Below are work function and density of states near the Fermi level of 6 films that contain nitrogen, all computed with PBEsol using VASP. The geometries come from an earlier PBE relaxation.

```
crystal          crystal structure    film  work function (eV)  DOS within 0.2 eV of the Fermi level (states/eV per atom)
TiWN2(10-10)                 P-3m1   4.9 Å                 4.3                                                      0.515
TaNb2N3(10-10)               P-62m  13.4 Å                 4.1                                                      0.376
Ti2NbCN2(10-10)              P-3m1  10.6 Å                 3.9                                                      0.428
Nb2CN(11-20)                  R-3m   9.5 Å                 3.8                                                      0.484
TaNbN(100)                  P4/nmm   6.3 Å                 3.7                                                      0.798
CaN2(100)                   I4/mmm   3.6 Å                 2.9                                                      0.468
```

Across these crystals, the density of states near the Fermi level says little about the work function. TiWN2(10-10) shows the largest work function here (4.3 eV), while CaN2(100) shows the smallest (2.9 eV).